Computed minimum direct gap and mean nearest-neighbour distance of crystals of space group R3c

All values in the following table come from PBE calculations in VASP and give the minimum direct gap and mean nearest-neighbour distance of 13 crystals of space group R3c.

| crystal | minimum direct gap (eV) | mean nearest-neighbour distance (Å) |
|---|---|---|
| K3SbTe4 | 0.40 | 3.0519 |
| KHgBr3 | 0.41 | 2.8888 |
| LiTaS3 | 0.95 | 2.3828 |
| Ag3AsSe3 | 1.22 | 2.5064 |
| Ag3BiS3 | 1.41 | 2.4645 |
| GaInO3 | 1.52 | 2.0008 |
| Ag3SbS3 | 1.53 | 2.4447 |
| Ag3AsS3 | 1.57 | 2.3663 |
| Ag3PS3 | 1.78 | 2.2818 |
| ZrMnO3 | 2.04 | 2.0705 |
| HfMnO3 | 2.21 | 2.0636 |
| ScGaO3 | 3.60 | 1.9798 |
| LuAlO3 | 5.18 | 1.9486 |

There is a general tendency for the mean nearest-neighbour distance to be smaller in crystals whose minimum direct gap is larger, with some exceptions. The tendency does not hold for Ag3PS3 and GaInO3. Although the minimum direct gap of Ag3PS3 is larger (1.78 eV against 1.52 eV), its mean nearest-neighbour distance is larger than that of GaInO3 (2.2818 Å against 2.0008 Å).